**Selected crystals of space group P-43m and their calculated shear modulus, elastic constant C12 and volume per atom**

For 14 crystals of space group P-43m, the shear modulus, elastic constant C12 and volume per atom given here were obtained from calculations with LDA, performed in GPAW 26.7.0.

```
crystal,shear modulus (GPa),C12 (GPa),volume per atom (Å³)
Na2Mg3Te4,8,23.63,31.98
Na2Zn3Te4,8,30.43,28.13
In4SbP3,30,48.72,26.58
Sn3As4,25,34.16,26.19
Cu3SbTe4,23,45.32,23.01
Ge3As4,33,42.23,22.14
TaSi3Ge4,24,69.16,22.04
TiSi3Ge4,21,65.05,21.83
Si7Sn,54,59.63,21.20
Si3As4,43,47.35,20.72
Al4AsP3,46,65.98,20.63
Cu3AsSe4,21,69.90,20.47
AlGa3P4,51,68.07,20.08
Si4Ge3C,66,72.79,17.66
```

The volume per atom ranges from 17.66 Å³ for Si4Ge3C to 31.98 Å³ for Na2Mg3Te4. The elastic constant C12 and the volume per atom vary largely in opposite directions: a higher elastic constant C12 usually coincides with a smaller volume per atom.

One deviation concerns In4SbP3 and Ge3As4. The elastic constant C12 is higher for In4SbP3, at 48.72 GPa against 42.23 GPa, but the volume per atom of In4SbP3, 26.58 Å³, is larger than that of Ge3As4, 22.14 Å³. In the comparison of TaSi3Ge4 with Si3As4, the expected relation is again not observed: TaSi3Ge4 shows the higher elastic constant C12 (69.16 GPa versus 47.35 GPa), and yet its volume per atom of 22.04 Å³ is larger than the value of 20.72 Å³ for Si3As4. A comparison of averages gives a mean volume per atom of 27.71 Å³ for the 3 crystals that contain tellurium, against 21.78 Å³ for all other entries. The series Si3As4 20.72 Å³, Ge3As4 22.14 Å³, Sn3As4 26.19 Å³, in which one element is exchanged for heavier members of its group, shows a volume per atom that increases at each step.